# Minimum optical phonon frequencies of crystals that contain tungsten from calculation

The following table reports calculated minimum optical phonon frequencies for 9 crystals that contain tungsten, obtained with MACE-MPA-0+D3(BJ) in MACE. The column for the mean atomic mass contains values derived from the chemical formulae, not from the calculations.

```
crystal,structure,mean atomic mass (u),min. optical phonon at Γ (cm⁻¹)
WS2,R3m,82.7,276.2
WSi2,P6_222,80.0,129.0
Cu2WSe2S2,Fmm2,76.1,74.4
W2Mo2SeS7,Pm,71.9,25.3
WSe2,P6_3/mmc,113.9,22.5
WTeSe,P6_3mc,130.1,20.1
W2TeSe3,C2/m,122.0,19.1
W2TeS3,Imm2,98.6,16.9
WSiGe2O8,P3m1,40.4,-155.6
```

Values of the minimum optical phonon frequency span the interval between -155.6 cm⁻¹, found for WSiGe2O8, and 276.2 cm⁻¹, found for WS2. The minimum optical phonon frequency does not follow the mean atomic mass in any clear way across the table. The phonon frequencies listed in the table follow the usual convention, in which an imaginary frequency is reported as a negative number. Any such value implies that the structure is unstable in this form.